**Films with (110) faces: electron affinity, minimum direct gap and ionisation energy**

The table lists 8 films with (110) faces with their electron affinity, minimum direct gap and ionisation energy. We calculate all values with PBEsol in VASP 6.6.1. The crystal structures come from an earlier relaxation with LDA.

\begin{tabular}{lrrrrr}
\hline
crystal & crystal structure & film & electron affinity (eV) & minimum direct gap (eV) & ionisation energy (eV) \\
\hline
ZnGeAs2(110) & – & 8 Å, As at the surface & 4.6 & 0.87 & 4.9 \\
RbKCl2(110) & P4/mmm & 6.3 Å & 1.1 & 4.90 & 6.0 \\
GaAs(110) & Pa-3 & 12.2 Å & 4.4 & 0.21 & 4.6 \\
SrF2(110) & fluorite & 12.0 Å & 0.8 & 5.68 & 6.5 \\
AlAgTe2(110) & I-42d & 8.8 Å & 4.0 & 1.46 & 5.3 \\
ZrO2(110) & I4\_1/amd & 7.0 Å & 2.5 & 3.33 & 5.8 \\
Zn2Ge2As3P(110) & – & 8 Å, P at the surface & 4.6 & 0.88 & 5.0 \\
TiO2(110) & rutile & 12.9 Å & 5.3 & 2.08 & 7.4 \\
\hline
\end{tabular}

As a rule, a larger electron affinity comes with a smaller minimum direct gap. The rule is a tendency, not a law. GaAs(110) has an electron affinity of 4.4 eV and a minimum direct gap of 0.21 eV. TiO2(110) has a larger electron affinity, 5.3 eV. Its minimum direct gap, 2.08 eV, is nonetheless larger. This pair goes against the trend. The mean electron affinity is 4.5 eV for the 3 crystals that contain arsenic and 2.7 eV for all others. The electron affinity ranges from 0.8 eV for SrF2(110) to 5.3 eV for TiO2(110).